### Table of densities of states near the Fermi level for crystals of three elements

The densities of states near the Fermi level in this table rest on calculations with PBE in Quantum ESPRESSO 7.5 and cover 9 crystals of three elements. The calculations do not produce the mean atomic mass. The formula alone determines it.

| crystal | structure | mean atomic mass (u) | DOS within 0.2 eV of the Fermi level (states/eV per atom) |
|---|---|---|---|
| NbAlN2 | P3m1 | 37.0 | 0.443 |
| TiFeS2 | P-3m1 | 42.0 | 0.757 |
| CrFeAs | P-62m | 60.9 | 0.958 |
| YCoGe5 | P4/mmm | 73.0 | 0.587 |
| GaPbO2 | P6_3/mmc | 77.2 | 0.454 |
| MnAgO2 | P6_3/mmc | 48.7 | 0.453 |
| Hf3NbN4 | R-3m | 85.6 | 0.340 |
| Ti2SiGe3 | C2 | 57.0 | 0.369 |
| ZrRuN | Pmn2_1 | 68.8 | 0.572 |

No clear pattern connects the densities of states near the Fermi level in this table with the mean atomic masses. The table places CrFeAs at the top in density of states near the Fermi level with 0.958 states/eV per atom and Hf3NbN4 at the bottom with 0.340 states/eV per atom. With densities of states near the Fermi level of 0.454 states/eV per atom and 0.453 states/eV per atom, GaPbO2 and MnAgO2 are close in density of states near the Fermi level. Their mean atomic masses, 77.2 u and 48.7 u, are not.